For 12 crystals of space group Amm2, we calculated the bulk modulus, transverse speed of sound and Poisson's ratio with SevenNet-l3i5 in SevenNet 0.13.0, and the results are collected below.

```
crystal	bulk modulus (GPa)	transverse speed of sound (km/s)	Poisson's ratio
TiV3Mn4B4	261	4.3	0.3003
Lu2AlGaB8	191	3.7	0.2748
VNi2Pd3Si3	183	2.3	0.3952
TaSbO5	178	3.2	0.3368
Pd4Pt2Si2Ge	169	1.6	0.4126
K2NbSbO6	131	4.3	0.2197
BaZr2PbO6	122	3.0	0.2814
Zn3CdO4	108	2.2	0.3880
MgZn2CdO4	103	2.4	0.3778
KZr2AlO6	64	2.8	0.3332
Sc2AlGaAs4	52	1.3	0.4391
Ba2AlAs	23	1.8	0.2420
```

Of all the entries, Sc2AlGaAs4 comes out with the highest Poisson's ratio (0.4391) and K2NbSbO6 with the lowest Poisson's ratio (0.2197). The Poisson's ratio and the transverse speed of sound run roughly against each other in this table, in that a higher Poisson's ratio usually comes with a lower transverse speed of sound. Comparing TaSbO5 and Ba2AlAs shows an exception. The Poisson's ratio is higher for TaSbO5 (0.3368) than for Ba2AlAs (0.2420). The transverse speed of sound, however, is higher for TaSbO5 (3.2 km/s) than for Ba2AlAs (1.8 km/s).